# Crystals that contain arsenic: calculated density and volume per atom

Listed below are 18 crystals that contain arsenic together with their density and volume per atom, as calculated with PBEsol using VASP. The mean atomic mass requires no calculation, since it is determined by the formula alone.

\begin{tabular}{lrrr}
\hline
crystal & density (g/cm³) & volume per atom (Å³) & mean atomic mass (u) \\
\hline
SrCdAs2O7 (P-1) & 5.09 & 13.7 & 41.99 \\
Ga4AsPN2 (P2\_1) & 5.44 & 15.8 & 51.60 \\
Al5GaAs3N3 (P3m1) & 4.10 & 15.9 & 39.28 \\
Ta3Nb2VAs3P3 (C2) & 9.52 & 16.0 & 91.44 \\
NaLiFe2As2 (P4mm) & 5.02 & 16.1 & 48.58 \\
BaCu4As2 (R-3m) & 7.39 & 17.4 & 77.34 \\
CaCuAs (P-62m) & 5.41 & 18.3 & 59.52 \\
Al3InAs3N (Cm) & 4.49 & 20.1 & 54.32 \\
AlGa3As2P2 (Pm) & 4.34 & 21.4 & 55.99 \\
Ge3As4 (P31c) & 5.05 & 24.3 & 73.94 \\
AlIn4BAs6 (P3m1) & 5.26 & 24.9 & 78.88 \\
Ga2In4As5P (P3m1) & 5.36 & 25.9 & 83.69 \\
SbAs (P2\_1/m) & 6.26 & 26.1 & 98.34 \\
GaIn3As4 (Pm) & 5.54 & 26.8 & 89.23 \\
Al3Tl3Sb2AsP3 (P31m) & 5.67 & 27.0 & 92.12 \\
CuAsTe2 (P-4m2) & 5.87 & 27.8 & 98.42 \\
In3TlAs4 (P3m1) & 6.13 & 28.7 & 106.07 \\
Sn3As4 (P6\_3/m) & 4.92 & 31.6 & 93.69 \\
\hline
\end{tabular}

Among these crystals, Sn3As4 has the largest volume per atom, at 31.6 Å³, and SrCdAs2O7 the smallest, at 13.7 Å³. For most pairs of crystals, the one with the higher mean atomic mass also has the larger volume per atom. The trend does not hold for Ta3Nb2VAs3P3 and AlGa3As2P2. Although the mean atomic mass of Ta3Nb2VAs3P3 is higher, at 91.44 u compared with 55.99 u, its volume per atom is smaller: 16.0 Å³ against 21.4 Å³. Although the mean atomic mass of Ta3Nb2VAs3P3 (91.44 u) is close to that of Al3Tl3Sb2AsP3 (92.12 u), their volume per atom differs clearly: 16.0 Å³ against 27.0 Å³. A mean volume per atom of 17.3 Å³ is found for the 3 crystals that contain nitrogen, compared with 23.1 Å³ for the rest.